Calculated density, mean nearest-neighbour distance, band gap and formation energy of crystals of space group Fddd

We calculated the density, mean nearest-neighbour distance, band gap and formation energy of 11 crystals of space group Fddd. The method was PBE, and the runs were done in Quantum ESPRESSO 7.5.

```
crystal    density (g/cm³)  mean nearest-neighbour distance (Å)  band gap (eV)  formation energy (eV/atom)
In2Ir                11.37                                 2.77            0.0                      -0.140
TiSi2                 4.06                                 2.54            0.0                      -0.557
BaC8                  3.45                                 1.61            0.0                      -0.194
TiGe2                 6.61                                 2.64            0.0                      -0.423
RbRu2Ge2              6.45                                 2.62            0.0                      -0.033
KC8                   1.96                                 1.61            0.0                      -0.150
K2TaAgS4              3.53                                 2.61            2.5                      -1.052
Rb2TaAgS4             3.88                                 2.64            2.5                      -1.073
Cs2TaAgS4             4.12                                 2.67            2.6                      -1.111
Na2SeO4               3.06                                 1.87            3.5                      -1.335
Na2SO4                2.55                                 1.75            5.0                      -1.792
```

The mean nearest-neighbour distance and the density tend to move together. A larger mean nearest-neighbour distance usually comes with a higher density. There can be exceptions. Not every pair follows this. For Rb2TaAgS4, the mean nearest-neighbour distance is 2.64 Å, above the 2.62 Å of RbRu2Ge2. But the density of Rb2TaAgS4 is 3.88 g/cm³, which is lower than the 6.45 g/cm³ of RbRu2Ge2. In the series K2TaAgS4 2.61 Å, Rb2TaAgS4 2.64 Å, Cs2TaAgS4 2.67 Å, one element is swapped for the next one down its group. Each swap raises the mean nearest-neighbour distance. Keep in mind that PBE tends to overestimate volumes a little. That makes the densities slightly too low.